Calculated lattice parameter a and formation energy for crystals of space group I4_1md that contain nitrogen

The values in the following table, the lattice parameter a and formation energy of 7 crystals of space group I4_1md that contain nitrogen, were obtained from MACE-MPA-0 calculations in MACE. The mean atomic mass listed here follows from the formula and is not an outcome of the calculations.

| crystal | mean atomic mass (u) | a (Å) | formation energy (eV/atom) |
|---|---|---|---|
| TiSiN | 29.99 | 4.1566 | −0.59 |
| NbNO | 40.97 | 4.0125 | −1.68 |
| TiMoN | 52.61 | 4.1959 | −0.88 |
| NbN | 53.46 | 2.9099 | −0.99 |
| VMoN | 53.63 | 4.1311 | −0.53 |
| TaN | 97.48 | 2.8903 | −0.99 |
| WMoN | 97.93 | 4.2288 | −0.20 |

The largest lattice parameter a belongs to WMoN (4.2288 Å) and the smallest to TaN (2.8903 Å). The formation energy and the lattice parameter a largely go together: a higher formation energy usually comes with a larger lattice parameter a. Not every pair fits, however. Compared with TiMoN, VMoN has the higher formation energy, −0.53 eV/atom against −0.88 eV/atom, and still its lattice parameter a of 4.1311 Å is smaller than the 4.1959 Å of TiMoN. The 3 crystals that contain molybdenum have a mean lattice parameter a of 4.1853 Å, against 3.4923 Å for the others.